### Single layers: minimum direct gap, mean nearest-neighbour distance and energy above the bulk

Each row of the table is one of 12 single layers. The columns give the minimum direct gap, mean nearest-neighbour distance and energy above the bulk from rVV10 calculations. The unnamed code was used for all of them.

```
crystal,minimum direct gap (eV),mean nearest-neighbour distance (Å),energy above the bulk (J/m²)
ScBiSb2Te6,1.1,2.9964,0.412
GeSb2Te3Se,0.7,2.9640,0.510
Sn4Se7S,0.7,2.7311,0.387
BiSe2,1.1,2.6375,0.513
Zr2Hf3SeS9,1.1,2.5789,0.362
MgCl2,5.9,2.5224,0.222
GeSnS2,1.7,2.5119,0.555
Mo2SeS3,1.6,2.4537,0.454
Sn2AsPCl2,1.3,2.4442,0.329
GaS,2.2,2.3730,0.312
MgPSe3,1.9,2.3430,0.323
SbS2,1.6,2.3268,0.558
```

Crystals with a larger minimum direct gap mostly have a smaller mean nearest-neighbour distance. This is a tendency, not a strict rule. Compare MgCl2 with SbS2. The minimum direct gap of MgCl2 is larger, 5.9 eV against 1.6 eV. But the mean nearest-neighbour distance of MgCl2 is larger, 2.5224 Å against 2.3268 Å.